# Point defects in crystals that contain arsenic: change in volume per atom and distance to the site's neighbours from calculation

The table lists the calculated change in volume per atom and distance to the site's neighbours of 8 point defects in crystals that contain arsenic, obtained at the MACE-MPA-0 level with MACE 0.3.16.

```
crystal	crystal structure	defect	change in volume (%)	mean distance to neighbours (Å)
RbSn2AsBr2	P-6m2	Se-doped, cell of 24 atoms	-0.2	3.2712
CsIn2Ag2As3	P-4m2	12.5% Sn, −0.75% biaxial strain in the (001) plane	0.9	2.9985
ZnSnAs2	I-42d	Bi-doped, cell of 32 atoms	1.0	2.7917
Al6Sb3AsP2	Pmm2	Cd-doped, cell of 48 atoms	0.7	2.7778
Li4Zn4As3P	P-43m	25% Ga	0.8	2.5774
Al7Sb3As2P2	R3m	16.7% Si	0.9	2.5019
Rb2Al2As2O7	Imm2	14.3% N	1.0	1.8169
KAs4ClO6	P6/mmm	Si-doped, cell of 36 atoms	3.5	1.5775
```

The change in volume per atom ranged from -0.2 % for Se-doped RbSn2AsBr2 to 3.5 % for Si-doped KAs4ClO6. The change in volume per atom and the distance to the site's neighbours tended to move in opposite directions in this table. A counterexample came from CsIn2Ag2As3 with 12.5% Sn and Cd-doped Al6Sb3AsP2: with 0.9 % the change in volume per atom of CsIn2Ag2As3 with 12.5% Sn was larger than the 0.7 % of Cd-doped Al6Sb3AsP2, but its distance to the site's neighbours of 2.9985 Å was larger than 2.7778 Å. A similar departure appeared when Bi-doped ZnSnAs2 was set beside Li4Zn4As3P with 25% Ga. Although the change in volume per atom of Bi-doped ZnSnAs2 was larger, at 1.0 % to 0.8 %, its distance to the site's neighbours was larger, at 2.7917 Å against 2.5774 Å.